Results for crystals of space group Immm that contain tin: lattice parameter b and lattice parameter a

For 9 crystals of space group Immm that contain tin, the lattice parameter b and lattice parameter a were calculated with r2SCAN in GPAW 26.7.0. The values are collected in the following table.

| crystal | b (Å) | a (Å) |
|---|---|---|
| HfSn3O8 | 6.7420 | 6.4067 |
| HfSiSn2O8 | 6.5333 | 6.1537 |
| SiSn3O8 | 6.5367 | 6.1332 |
| SiGeSn2O8 | 6.3457 | 5.9858 |
| Si2GeSnO8 | 6.1398 | 5.7352 |
| SnPb4S5 | 5.9394 | 4.1966 |
| CuAg3Sn2 | 4.2711 | 4.1685 |
| CuAgAu2Sn2 | 4.2204 | 4.0422 |
| CuAu3Sn2 | 4.2986 | 4.0257 |

The lattice parameter a ranges from 4.0257 Å for CuAu3Sn2 to 6.4067 Å for HfSn3O8. The lattice parameter b and the lattice parameter a tend to rise together: where the lattice parameter b is larger, the lattice parameter a is mostly larger too. SiSn3O8 and HfSiSn2O8 run against this tendency. SiSn3O8 has the larger lattice parameter b of the two (6.5367 Å and 6.5333 Å), while its lattice parameter a is smaller (6.1332 Å and 6.1537 Å). Splitting the table by whether the crystals contain oxygen gives a mean lattice parameter a of 6.0829 Å for those 5 and 4.1082 Å for the rest.